**Formation energy and lattice parameter a of crystals of space group I4/mcm that contain cobalt from calculation**

Using Quantum ESPRESSO with PBEsol, we calculated the formation energy and lattice parameter a of 6 crystals of space group I4/mcm that contain cobalt, and the results are collected in the table. Unlike the other columns, the mean atomic mass comes directly from the formula, not from calculation.

```
crystal  mean atomic mass (u)  formation energy (eV/atom)  a (Å)
Ta2Co                  140.28                      -0.257   6.06
Co2Ir                  103.36                       0.455   5.64
CoSn2                   98.78                      -0.120   6.27
CoMo2                   83.61                       0.013   5.87
Co2Pd                   74.76                       0.479   5.63
Co2B                    42.89                      -0.284   4.90
```

At 6.27 Å, the lattice parameter a of CoSn2 is the largest listed. Co2B sits at the other end with 4.90 Å. In general, a higher mean atomic mass goes with a larger lattice parameter a in this table. Consider Ta2Co and CoSn2. Although the mean atomic mass of Ta2Co is higher (140.28 u against 98.78 u), its lattice parameter a is smaller: 6.06 Å against 6.27 Å.